# The minimum direct gaps of crystals of space group Pm

The table below holds the minimum direct gaps of 8 crystals of space group Pm, obtained from LAK calculations performed in VASP. The crystal structures were relaxed beforehand with LDA. The mean atomic mass is not a calculated result but follows from the chemical formula.

```
crystal    mean atomic mass (u)  minimum direct gap (eV)
Ta3VO10                    53.8                    2.018
TaNbO5                     50.6                    3.211
Ta2VSbO10                  49.6                    1.692
Ta2NbVO10                  47.6                    1.641
YSc6InN8                   36.6                    0.813
SiGe5N8                    35.9                    3.448
YSc6GaN8                   33.8                    0.714
Si5GeN8                    23.2                    5.300
```

The mean atomic mass varies without a discernible dependence on the minimum direct gap. The minimum direct gap spans from 0.714 eV for YSc6GaN8 to 5.300 eV for Si5GeN8.